**The band gap, ionisation energy and surface energy of films that contain sulfur, as calculated**

The table below gives the band gap, ionisation energy and surface energy of 11 films that contain sulfur, as calculated with WC in SIESTA.

```
crystal,crystal structure,film,band gap (eV),ionisation energy (eV),surface energy (J/m²)
SnS2(110),I-42d,7.8 Å,1.473,6.4,0.598
Mg2Zn2SeS3(11-20),P3m1,3.9 Å,3.037,6.1,0.466
CdZnS2(11-20),P3m1,5.9 Å,2.541,6.0,0.478
ZnS(10-10),wurtzite,13.1 Å,2.486,6.0,0.555
CuInS2(110),I-42d,7.9 Å,0.845,5.2,0.549
SnS(110),Pnma,5.6 Å,0.872,5.0,0.545
Cd4PbS5(010),C2/m,7.8 Å,0.816,4.9,0.667
Ge4SnTe4S(11-20),R3m,8.4 Å,0.732,4.8,0.346
PbS(001),rock salt,12.0 Å,1.171,4.5,0.288
SnPbTeS(11-20),R3m,6.5 Å,0.364,4.4,0.495
SnPbSeS(11-20),R3m,6.3 Å,0.318,4.3,0.554
```

The ionisation energy is highest for SnS2(110) (6.4 eV) and lowest for SnPbSeS(11-20) (4.3 eV). A tendency can be seen for the band gap to be larger where the ionisation energy is higher. This does not hold for SnS2(110) and CdZnS2(11-20). The ionisation energy of SnS2(110) is higher (6.4 eV against 6.0 eV), but its band gap is smaller, at 1.473 eV against 2.541 eV. The 4 crystals that contain lead have a mean ionisation energy of 4.5 eV, and the others one of 5.6 eV.